Calculated with PBEsol+DMFT in w2dynamics, the quasiparticle mass enhancement, maximum instantaneous d-shell moment and Sommerfeld coefficient of 10 crystals of space group R-3m that contain nickel are collected in the table below. All calculations start from structures relaxed with r2SCAN. The calculations assume a paramagnet at 600 K.

| crystal | mass enhancement | max. instantaneous moment of a d shell (μB) | Sommerfeld coefficient γ (mJ/(K²·mol of atoms)) |
|---|---|---|---|
| NiCuO2 | 3.678 | 1.7 | 9.1 |
| NiAuO2 | 3.525 | 1.8 | 7.0 |
| NiIr | 1.372 | 1.0 | 5.1 |
| AlNi | 1.209 | 1.0 | 1.0 |
| TiNiSi4 | 1.127 | 1.6 | 0.9 |
| Ta2Al3Ni | 1.069 | 1.0 | 1.2 |
| Hf2Al3Ni | 1.061 | 1.0 | 1.8 |
| CoNi2RuSi8 | 1.057 | 1.3 | 0.6 |
| Ni2PtSi4 | 1.043 | 1.0 | 0.6 |
| TaNiSi4 | 1.012 | 1.0 | 1.2 |

Of all entries, NiCuO2 has the largest quasiparticle mass enhancement, at 3.678, and TaNiSi4 the smallest, at 1.012. The table shows a tendency for a larger quasiparticle mass enhancement to go along with a larger Sommerfeld coefficient.

One exception is AlNi: its quasiparticle mass enhancement is larger than that of Hf2Al3Ni (1.209 against 1.061), yet its Sommerfeld coefficient is smaller (1.0 mJ/(K²·mol of atoms) against 1.8 mJ/(K²·mol of atoms)). A mean quasiparticle mass enhancement of 1.060 is found for the 4 crystals that contain silicon, against 1.986 for the others.